The table reports defect formation energy, maximum shift of a host atom, maximum atomic spin moment and outward shift of the neighbours for 12 point defects in crystals that contain tungsten. These values were not measured but calculated, with PBE+D3(BJ) in VASP.

```
crystal,crystal structure,defect,defect formation energy (eV),max. shift of a host atom (Å),max. spin moment of an atom (μB),mean outward shift of neighbours (Å)
W4Se5S3,P3m1,"Se-on-W antisite (site 3 of 4), cell of 36 atoms",4.9,0.2,0.025,0.1
VWSe2S2,P3m1,"S-on-V antisite, cell of 24 atoms",4.3,0.2,0.001,0.1
W2TeSe3,P3m1,"Se-on-W antisite (next to 6 Se), cell of 24 atoms",4.4,0.2,0.042,0.1
WMoTeS3,P3m1,"S vacancy (site 5 of 6), cell of 35 atoms",3.5,0.1,0.018,0.0
W4TeSe7,P3m1,"W vacancy (site 2 of 4), cell of 35 atoms",4.9,0.0,0.005,0.0
WMoSeS3,Cm,"Mo vacancy, cell of 35 atoms",6.5,0.1,0.001,0.0
NbVW2S8,P3m1,"S vacancy (site 1 of 8), cell of 35 atoms",3.6,0.0,0.785,0.0
W2SeS3,P3m1,"W vacancy (site 2 of 4), cell of 35 atoms",5.3,0.1,0.015,0.0
VWS4,P-6m2,"S vacancy (next to 3 W), cell of 23 atoms",3.4,0.0,0.727,0.0
VWSe4,P-6m2,"V-on-W antisite, cell of 24 atoms",-0.2,0.0,0.852,0.0
WSeS,P-6m2,"W vacancy (next to 6 Se), cell of 23 atoms",4.8,0.1,0.004,-0.1
TiWTe2S2,P-6m2,"Ti-on-Te antisite, cell of 24 atoms",1.0,0.2,0.518,-0.1
```

In most cases, the defect formation energy is lower where the maximum atomic spin moment is larger. Counter to the trend, the Se-on-W antisite in W4Se5S3 shows a defect formation energy of 4.9 eV, which is higher than the 4.3 eV found for the S-on-V antisite in VWSe2S2, even though the Se-on-W antisite in W4Se5S3 has the larger maximum atomic spin moment (0.025 μB against 0.001 μB). The tendency is also broken by the Se-on-W antisite in W2TeSe3 and the S vacancy in WMoTeS3. The maximum atomic spin moment of the Se-on-W antisite in W2TeSe3 (0.042 μB) is larger than that of the S vacancy in WMoTeS3 (0.018 μB), but the defect formation energy of the Se-on-W antisite in W2TeSe3 (4.4 eV) is higher than the 3.5 eV reported for the S vacancy in WMoTeS3. Only neutral defects are considered, with energies referred to the pure elements as the source and sink of atoms.